# Calculated maximum shift of a host atom, defect formation energy and outward shift of the neighbours of point defects in crystals that contain silicon

The table below lists the calculated maximum shift of a host atom, defect formation energy and outward shift of the neighbours of 8 point defects in crystals that contain silicon. All values were obtained with PBE in Quantum ESPRESSO.

| crystal | crystal structure | defect | max. shift of a host atom (Å) | defect formation energy (eV) | mean outward shift of neighbours (Å) |
|---|---|---|---|---|---|
| Ti3WSi4 | Pmm2 | Si-on-W antisite, cell of 32 atoms | 0.14 | 0.7 | -0.003 |
| Si3GeSn2C4 | Cm | Ge-on-Si antisite (site 2 of 3), cell of 30 atoms | 0.28 | 1.0 | 0.097 |
| TiWSi4 | F222 | W vacancy, cell of 35 atoms | 0.20 | 2.5 | -0.047 |
| Si3Ge5 | P-43m | Si vacancy, cell of 31 atoms | 0.35 | 2.6 | -0.248 |
| ZrVSi | P4/nmm | V vacancy, cell of 23 atoms | 0.03 | 2.9 | -0.015 |
| W3MoSi8 | Pmmm | W vacancy (site 2 of 2), cell of 23 atoms | 0.07 | 3.1 | -0.058 |
| SiC | P6_3mc | C-on-Si antisite (site 2 of 2), cell of 32 atoms | 0.21 | 3.3 | -0.182 |
| Si | diamond | Si vacancy, cell of 31 atoms | 0.11 | 3.7 | -0.107 |

The outward shift of the neighbours ranges from -0.248 Å for the Si vacancy in Si3Ge5 up to 0.097 Å for the Ge-on-Si antisite in Si3GeSn2C4. As a rule, though not without exceptions, a higher defect formation energy goes along with a smaller outward shift of the neighbours in this set. Compare the W vacancy in W3MoSi8 with the Si vacancy in Si3Ge5. The defect formation energy is higher for the W vacancy in W3MoSi8 (3.1 eV against 2.6 eV), but the outward shift of the neighbours of the W vacancy in W3MoSi8 is larger (-0.058 Å against -0.248 Å).

The defect energies are for neutral defects, where atoms are exchanged with the pure elements.